Here we look at 9 point defects in crystals that contain antimony. For each one, the table gives the distance to the site's neighbours and change in volume per atom, calculated with LDA using VASP.

| crystal | crystal structure | defect | mean distance to neighbours (Å) | change in volume (%) |
|---|---|---|---|---|
| LaAuSb2 | P4/nmm | 25% Y | 3.2528 | -1.98 |
| In4Sb3N | Amm2 | 8.33% Si | 2.5619 | -1.77 |
| TaNb5Sb6 | Cm | 8.33% Si | 2.6193 | -1.64 |
| Sb | R-3m | 3.12% As | 3.0256 | -0.57 |
| PdSb | NiAs type | Sn-doped, cell of 32 atoms | 2.7252 | -0.30 |
| MnRu2Sb | Heusler | Fe-doped, cell of 32 atoms | 2.6385 | -0.11 |
| Ag2Au2PdSb | P-4m2 | 12.5% Cd | 2.8017 | 0.50 |
| Ga3In2Sb2As3 | R3m | 11.1% S | 2.5571 | 0.70 |
| AlSb | I-4m2 | 25% Sn, −1.5% biaxial strain in the (001) plane | 2.8554 | 4.64 |

The change in volume per atom runs from -1.98 % for LaAuSb2 with 25% Y up to 4.64 % for AlSb with 25% Sn. If you compare the change in volume per atom with the distance to the site's neighbours, no clear pattern shows up in this table.